### Table of Young's modulus, bulk modulus and density for crystals of space group R-3m

For 13 crystals of space group R-3m, the Young's modulus, bulk modulus and density were calculated with rev-vdW-DF2 in VASP 6.6.1 and collected in the table below.

```
crystal   Young's modulus (GPa)  bulk modulus (GPa)  density (g/cm³)
Ge2SeS                      113               62.96              5.0
As3P                         83               49.77              5.1
Sb2Se3                       59               38.55              5.9
NiCl2                        43               31.90              3.7
Bi2Te2S                      49               31.73              7.4
InS                          39               29.34              4.6
CoCl2                        29               27.32              3.6
NiBr2                        37               27.19              5.2
La2GeCl2                     39               26.86              4.6
La2GeBr2                     36               25.09              5.1
La2GeI2                      33               23.64              5.4
HgCl2                        11               22.22              5.8
MnBr2                        29               21.84              4.5
```

The highest Young's modulus in the table belonged to Ge2SeS (113 GPa), the lowest to HgCl2 (11 GPa). A higher Young's modulus tended to go with a higher bulk modulus in this table. La2GeBr2 and CoCl2 did not fit this. The Young's modulus of La2GeBr2 was higher (36 GPa against 29 GPa), but its bulk modulus, 25.09 GPa, was lower than the 27.32 GPa of CoCl2.